The table below lists the volume per atom and formation energy of 10 crystals that contain oxygen, calculated with HSE06 in VASP.

| crystal | structure | volume per atom (Å³) | formation energy (eV/atom) |
|---|---|---|---|
| Ba2HfTiO6 | Fm-3m | 13.4 | −3.4169 |
| TiSiO4 | P6_3mc | 20.3 | −3.0874 |
| NbAlO4 | P2_12_12 | 10.1 | −2.9065 |
| MgTaVO6 | Cm | 11.7 | −2.7181 |
| BaSiO3 | cubic perovskite | 10.8 | −2.6101 |
| Sr6GeO8 | Fm-3m | 16.8 | −2.5801 |
| Ba3SrNi4O8 | Imm2 | 15.3 | −2.0718 |
| BaGe2PbO6 | Fm-3m | 11.6 | −1.7689 |
| GaAgO2 | P6_3/mmc | 12.1 | −1.3160 |
| ZnAgSbO4 | I-4 | 17.0 | −1.0450 |

The volume per atom is largest for TiSiO4 (20.3 Å³) and smallest for NbAlO4 (10.1 Å³). A comparison of the volume per atom with the formation energy reveals no clear trend for the crystals listed.